## Calculated mean nearest-neighbour distance and density for crystals of two elements

13 crystals of two elements. Columns: mean nearest-neighbour distance and density. Values calculated with SevenNet-0, run in SevenNet. The mean atomic mass needs no calculation and is given from the formula.

```
crystal           mean nearest-neighbour distance (Å)  density (g/cm³)  mean atomic mass (u)
YbTe (rock salt)                                3.171             7.83                 150.3
TiIn (Imma)                                     2.912             6.84                  81.3
NbW3 (Cmmm)                                     2.733            15.96                 161.1
YSi (Cmcm)                                      2.733             4.46                  58.5
Co3Sn2 (R-3m)                                   2.567             8.89                  82.8
Ni3Pd (Fm-3m)                                   2.502             9.72                  70.6
MgCl2 (Pnnm)                                    2.497             2.33                  31.7
Fe3Ni (C2/m)                                    2.493             8.07                  56.6
Ag2S (Cmcm)                                     2.454             6.20                  82.6
Ni2P (P-62m)                                    2.246             7.39                  49.5
HfO2 (I4_1/amd)                                 2.070             8.19                  70.2
VB2 (P6_3/mmc)                                  1.909             4.70                  24.2
TiO2 (P6_422)                                   1.823             2.19                  26.6
```

Crystals with a larger mean nearest-neighbour distance mostly have a higher mean atomic mass as well. YSi and Ag2S go against the trend. Mean nearest-neighbour distance: 2.733 Å and 2.454 Å. Mean atomic mass: 58.5 u and 82.6 u, so the mean atomic mass of YSi is lower. Of all entries, YbTe has the largest mean nearest-neighbour distance and TiO2 the smallest (3.171 Å and 1.823 Å).